Crystals of three elements: calculated volume per atom and formation energy

This table gives volume per atom and formation energy for 12 crystals of three elements. The values are not measured. They were calculated with PBEsol, using GPAW.

| crystal | volume per atom (Å³) | formation energy (eV/atom) |
|---|---|---|
| Na2BrF (P4/mmm) | 20.583 | -1.99 |
| TaWO4 (Cmmm) | 11.329 | -2.26 |
| YNbO4 (Pmn2_1) | 12.473 | -3.08 |
| NaBiTe2 (R3m) | 39.720 | -0.30 |
| Zr2V3Fe (R-3m) | 15.386 | -0.16 |
| NbCo6Mo (P-6m2) | 11.328 | -0.17 |
| LuSc2N3 (P-3m1) | 11.752 | -2.01 |
| Al3NiCu (P3m1) | 14.018 | -0.43 |
| ZnGa2Se4 (I-4) | 23.622 | -0.62 |
| YNi2Rh3 (Cmmm) | 15.089 | -0.29 |
| TiCu2Ag (I-4m2) | 13.938 | 0.03 |
| Zr4SiC (Imma) | 19.461 | -0.43 |

There is no clear trend linking the formation energy to the volume per atom in this set of crystals. The volume per atom is largest for NaBiTe2, at 39.720 Å³, and smallest for NbCo6Mo, at 11.328 Å³.